Ionisation energy, band gap and electron affinity of films that contain germanium

The numbers in this table are calculated, not measured: ionisation energy, band gap and electron affinity for 9 films that contain germanium, from LDA runs in CP2K. All geometries had been relaxed with PBE before this step.

```
crystal            crystal structure             film  ionisation energy (eV)  band gap (eV)  electron affinity (eV)
Si3GeSn2(11-20)                 P3m1  6.3 Å, H-capped                    4.71          1.371                   3.343
Si2Ge3Sn(100)                  I-4m2  4.1 Å, H-capped                    4.61          1.418                   3.195
SiGe(010)                         Cm  4.0 Å, H-capped                    4.90          2.049                   2.852
CdGeN2(11-20)                    R3m            8.4 Å                    5.55          0.200                   5.348
Ge5Te3SeS(010)                    Cm            6.2 Å                    5.18          0.758                   4.423
SiGeO4(110)                   C222_1            5.1 Å                    8.82          4.133                   4.683
Zn3Si2GeN6(10-10)               P31m            4.7 Å                    6.04          1.033                   5.009
SiGe2C3(010)                      Cm            9.6 Å                    4.72          0.173                   4.551
Ge3N4(0001)                   P6_3/m            4.7 Å                    6.37          0.282                   6.088
```

There is a general tendency for a higher ionisation energy to come with a larger electron affinity. Not every pair follows it. For SiGe(010) the ionisation energy is 4.90 eV and for Si3GeSn2(11-20) it is 4.71 eV, but the electron affinity of SiGe(010) (2.852 eV) is smaller than that of Si3GeSn2(11-20) (3.343 eV). Of all crystals in the table, SiGeO4(110) has the highest ionisation energy (8.82 eV) and Si2Ge3Sn(100) the lowest ionisation energy (4.61 eV).